Computed elastic constant C13, bulk modulus, density and elastic constant C33 for crystals that contain arsenic

The table below lists elastic constant C13, bulk modulus, density and elastic constant C33 for 16 crystals that contain arsenic, calculated with SevenNet-l3i5+D3(BJ) in SevenNet.

| crystal | structure | C13 (GPa) | bulk modulus (GPa) | density (g/cm³) | C33 (GPa) |
|---|---|---|---|---|---|
| BaHgAsF | P4/nmm | 37 | 50.00 | 7.8 | 51.69 |
| Ga3In2As4N | R3m | 39 | 59.25 | 5.6 | 122.87 |
| InAs | wurtzite | 37 | 53.98 | 5.5 | 87.15 |
| Ga3In2SbAs4 | R3m | 39 | 55.85 | 5.4 | 96.20 |
| Ga3In4As7 | R3m | 38 | 57.37 | 5.4 | 98.28 |
| AlIn3As4 | P3m1 | 39 | 57.35 | 5.1 | 97.30 |
| AlGaSbAs | R3m | 40 | 62.66 | 4.8 | 106.84 |
| Al4In4Sb4As3P | R3m | 40 | 56.42 | 4.8 | 100.42 |
| AlInAs2 | I-42d | 48 | 59.99 | 4.7 | 85.80 |
| Al4In4Sb4AsP3 | R3m | 37 | 55.78 | 4.6 | 105.91 |
| AlAsO3 | R3m | 41 | 117.20 | 4.4 | 185.36 |
| AlB5As6 | P-6m2 | −10 | 47.25 | 3.9 | 27.52 |
| Mg3As2 | P-3m1 | 38 | 59.80 | 3.6 | 77.95 |
| CaMg2As2 | P-3m1 | 37 | 57.22 | 3.5 | 84.55 |
| Al5As3P2 | R3m | 51 | 85.14 | 3.2 | 146.23 |
| Al2AsP | R3m | 52 | 87.47 | 3.1 | 147.50 |

Of all entries, AlAsO3 has the highest bulk modulus, at 117.20 GPa. AlB5As6 has the lowest, at 47.25 GPa. There is a positive tendency between elastic constant C13 and bulk modulus. Where the elastic constant C13 is higher, the bulk modulus is mostly higher too. The tendency breaks for Al4In4Sb4As3P and Mg3As2. Although the elastic constant C13 of Al4In4Sb4As3P (40 GPa) is higher than that of Mg3As2 (38 GPa), the bulk modulus of Al4In4Sb4As3P (56.42 GPa) is lower than that of Mg3As2 (59.80 GPa). Another case of this kind concerns Ga3In2SbAs4 and Ga3In4As7. Of the two, Ga3In2SbAs4 has the higher elastic constant C13, 39 GPa as opposed to 38 GPa, whereas its bulk modulus is lower: 55.85 GPa against 57.37 GPa for Ga3In4As7.